### Calculated volumes per atom for crystals that contain titanium

This page collects the volumes per atom of 9 crystals that contain titanium, as calculated with LDA in SIESTA. No calculation is needed for the mean atomic mass, which is fixed by the chemical formula.

```
crystal             volume per atom (Å³)  mean atomic mass (u)
ZrTiTe4 (P2/m)                      26.7                 108.2
TiSnPbC (Pmm2)                      21.2                  96.4
Ti3Ir (Pm-3n)                       14.8                  84.0
TiTaWSi6 (P2)                       13.5                  64.6
LiTi3Se6 (P-3m1)                    19.3                  62.4
TiTaAl5Co (P4/mmm)                  14.4                  52.8
BaTiO3 (R3m)                        12.4                  46.6
ZrTiSi4 (Amm2)                      14.9                  41.9
Ti2Si3C5 (R3m)                      11.1                  24.0
```

The volume per atom ranges from 11.1 Å³ for Ti2Si3C5 up to 26.7 Å³ for ZrTiTe4. There is a general tendency here: where the volume per atom is larger, the mean atomic mass is usually higher as well. Comparing ZrTiSi4 and TiTaWSi6 shows an exception. The volume per atom is larger for ZrTiSi4 (14.9 Å³) than for TiTaWSi6 (13.5 Å³). The mean atomic mass, however, is lower for ZrTiSi4 (41.9 u) than for TiTaWSi6 (64.6 u). The volume per atom of Ti3Ir and of ZrTiSi4 is nearly identical, at 14.8 Å³ and 14.9 Å³, yet the mean atomic mass is 84.0 u for Ti3Ir and 41.9 u for ZrTiSi4. Taking only the 3 crystals that contain silicon, the mean volume per atom is 13.2 Å³. For the others it is 18.1 Å³. Some of these crystals exist only on paper, and calculations like these do not show which of them can be made.